## Computed mean nearest-neighbour distance and surface energy of films that contain cobalt

The table below lists the mean nearest-neighbour distance and surface energy of 16 films that contain cobalt, all calculated with MEAM in LAMMPS.

```
crystal        crystal structure    film  mean nearest-neighbour distance (Å)  surface energy (J/m²)
Al6Co(010)                  Immm   5.6 Å                                 2.63                    1.1
CoNi2(100)                  C2/m  12.0 Å                                 2.47                    1.7
CoNi(11-20)                 R-3m   4.9 Å                                 2.41                    2.0
FeCoNi(100)                 I4mm   3.7 Å                                 2.37                    2.2
CoPt3(111)            Cu3Au type   6.6 Å                                 2.70                    1.9
MnFeCoNi(110)               P4mm   8.2 Å                                 2.44                    1.5
Al7Co(110)                  P2/m   7.2 Å                                 2.61                    0.8
Fe5Co(010)                  Cmmm   4.0 Å                                 2.41                    2.3
MnCoNi2(110)                Pmmm   6.2 Å                                 2.47                    1.6
MnFe2Co2(001)               C2/m   4.4 Å                                 2.36                    2.2
Al3CoNi2(010)             P2_1/m   6.0 Å                                 2.44                    1.5
CoCu2(001)                I4/mmm  16.8 Å                                 2.52                    1.4
Fe3CoNi2(110)               Pmmm   6.2 Å                                 2.45                    2.0
MnCo(110)              CsCl type   4.0 Å                                 2.40                    1.6
FeCo(010)                   Cmme   7.9 Å                                 2.41                    2.2
Fe2CoNi(110)              P4/mmm   8.1 Å                                 2.44                    2.0
```

The mean nearest-neighbour distance ranges from 2.36 Å for MnFe2Co2(001) up to 2.70 Å for CoPt3(111). There is a general tendency here: where the mean nearest-neighbour distance is larger, the surface energy is usually lower. Comparing CoPt3(111) and MnFeCoNi(110) shows an exception. The mean nearest-neighbour distance is larger for CoPt3(111) (2.70 Å) than for MnFeCoNi(110) (2.44 Å). The surface energy, however, is higher for CoPt3(111) (1.9 J/m²) than for MnFeCoNi(110) (1.5 J/m²). Fe3CoNi2(110) and MnCo(110) go against the tendency as well. With 2.45 Å, Fe3CoNi2(110) has the larger mean nearest-neighbour distance (the figure for MnCo(110) is 2.40 Å), but at 2.0 J/m² its surface energy is higher than that of MnCo(110), 1.6 J/m². The mean nearest-neighbour distance of MnCo(110) and of FeCo(010) is nearly identical, at 2.40 Å and 2.41 Å, yet the surface energy is 1.6 J/m² for MnCo(110) and 2.2 J/m² for FeCo(010).